## Table of Debye temperature and bulk modulus for crystals that contain nickel

Here are 9 crystals that contain nickel. The Debye temperature and bulk modulus in each row come from WC calculations run in SIESTA.

| crystal | structure | elastic Debye temperature (K) | bulk modulus (GPa) |
|---|---|---|---|
| NiAu3 | Cu3Au type | 186.1 | 196 |
| MgNi2Te3 | P6_322 | 239.9 | 83 |
| CoNiAu2Sn4 | C2/m | 250.8 | 120 |
| Al2NiAg | R-3m | 378.3 | 129 |
| NiO | P4_2/mmc | 414.8 | 207 |
| Ni3Pd | Cu3Au type | 451.5 | 230 |
| NiO | rock salt | 464.3 | 190 |
| Ni3Ru | Cu3Au type | 471.3 | 255 |
| NiO | R-3m | 529.0 | 217 |

- Crystals with a higher bulk modulus mostly have a higher Debye temperature too.
- CoNiAu2Sn4 and NiAu3 are one counterexample. The bulk modulus of NiAu3 (196 GPa) is higher than that of CoNiAu2Sn4 (120 GPa), but the Debye temperature of NiAu3 (186.1 K) is lower than that of CoNiAu2Sn4 (250.8 K).
- Another pair that does not fit is NiO (P4_2/mmc) and NiO (rock salt). With 207 GPa against 190 GPa, NiO (P4_2/mmc) has the higher bulk modulus. Its Debye temperature, however, is lower: 414.8 K for NiO (P4_2/mmc) against 464.3 K for NiO (rock salt).
- The bulk modulus ranges from 83 GPa for MgNi2Te3 up to 255 GPa for Ni3Ru.